Below are r2SCAN+rVV10 results for 14 films with (10-10) faces. The calculations were run in VASP and give the work function and density of states near the Fermi level of each crystal. The atomic positions and cell shapes were taken from a prior PBE relaxation.

\begin{tabular}{lrrrr}
\hline
crystal & crystal structure & film & work function (eV) & DOS within 0.2 eV of the Fermi level (states/eV per atom) \\
\hline
ZrHf3(10-10) & – & 11 Å, Zr at the surface & 3.778 & 1.258 \\
ScHf3(10-10) & – & 11 Å, Sc at the surface & 3.433 & 0.944 \\
ZrHf2CN2(10-10) & P-3m1 & 11.3 Å & 3.893 & 0.239 \\
Sc(10-10) & hcp & 17.2 Å & 3.703 & 1.806 \\
RuMoP(10-10) & P-62m & 5.2 Å & 4.224 & 1.134 \\
NiAs(10-10) & NiAs type & 6.3 Å & 5.174 & 0.858 \\
Ir(10-10) & hcp & 7.1 Å & 5.508 & 1.351 \\
MoN(10-10) & P6\_3/mmc & 9.9 Å & 4.901 & 0.476 \\
TiNbC2(10-10) & R-3m & 5.4 Å & 4.125 & 0.605 \\
Al5Mo(10-10) & P6\_322 & 12.8 Å & 4.153 & 0.321 \\
Ti2CN(10-10) & R-3m & 4.4 Å & 4.372 & 0.716 \\
NiTe2(10-10) & CdI2 type & 13.3 Å & 4.905 & 0.494 \\
TaNb2N3(10-10) & P-62m & 8.9 Å & 4.082 & 0.287 \\
CoPd(10-10) & R-3m & 3.9 Å & 4.661 & 0.700 \\
\hline
\end{tabular}

Knowing the density of states near the Fermi level of a crystal in this table does not help predict its work function. The 3 crystals that contain hafnium have a mean work function of 3.701 eV. For the others, the mean is 4.528 eV. The work function of Ir(10-10) is the largest in this set, at 5.508 eV. At the other end, ScHf3(10-10) has a work function of 3.433 eV.